Table of formation energy and net spin moment per atom: crystals that contain nickel

The table below lists the formation energy and net spin moment per atom of 12 crystals that contain nickel, calculated at the PBEsol level with GPAW.

| crystal | formation energy (eV/atom) | net moment per atom (μB) |
|---|---|---|
| La2MnNiO6 (Fm-3m) | -2.48 | 0.5 |
| Al7Co3Ni2Pt2 (P2/m) | -0.70 | 0.1 |
| Al8Co3Ni5 (Pmmm) | -0.64 | 0.1 |
| Fe2CoNiB4 (Pmc2_1) | -0.42 | 0.2 |
| FeNiB2 (Amm2) | -0.38 | 0.2 |
| Mn2Ni4PdPt (Pmm2) | -0.12 | 1.1 |
| Fe2NiPt (P4mm) | -0.09 | 1.6 |
| Co2NiPt12 (I4/m) | -0.03 | 0.5 |
| Fe7Ni (Pmmm) | 0.03 | 2.1 |
| Fe9NiPdPt (Pm) | 0.04 | 2.1 |
| MnFeNiPd (Pmmm) | 0.05 | 1.7 |
| FeNi (CsCl type) | 0.10 | 1.7 |

The data suggest that the net spin moment per atom is generally larger for crystals with a higher formation energy. Compare Al8Co3Ni5 with La2MnNiO6: formation energy -0.64 eV/atom against -2.48 eV/atom, net spin moment per atom 0.1 μB against 0.5 μB. Here the higher formation energy comes with a smaller net spin moment per atom, contrary to the tendency. Of the crystals listed, FeNi has the highest formation energy (0.10 eV/atom) and La2MnNiO6 the lowest (-2.48 eV/atom).